**Data brief: elastic constants C13 of crystals that contain lead**

Using MACE-MPA-0 in MACE, the elastic constants C13 were calculated for 7 crystals that contain lead, and the results are tabulated below. The mean atomic mass is fixed by the formula and does not depend on the calculations.

| crystal | structure | mean atomic mass (u) | C13 (GPa) |
|---|---|---|---|
| ZrNbPb2O6 | I4mm | 69 | 80.6 |
| HfTiPb2O6 | P4mm | 74 | 80.4 |
| ZrHfSnPb3O9 | P3m1 | 77 | 73.7 |
| ZrAl2PbO6 | P4/mmm | 45 | 103.2 |
| MnPbAsP | P3m1 | 92 | 12.4 |
| ZrTi2Pb3O9 | P-3m1 | 64 | 67.7 |
| CsPbI2Cl | P4/mmm | 126 | 7.2 |

On the whole, the mean atomic mass falls as the elastic constant C13 rises. HfTiPb2O6 and ZrTi2Pb3O9 run against this: HfTiPb2O6 has the higher elastic constant C13 (80.4 GPa against 67.7 GPa), yet its mean atomic mass is higher, 74 u against 64 u. Of all the entries, ZrAl2PbO6 has the highest elastic constant C13, at 103.2 GPa. The lowest elastic constant C13, 7.2 GPa, is found for CsPbI2Cl. Splitting the table, the 4 crystals that contain zirconium give a mean elastic constant C13 of 81.3 GPa, and the rest give 33.3 GPa.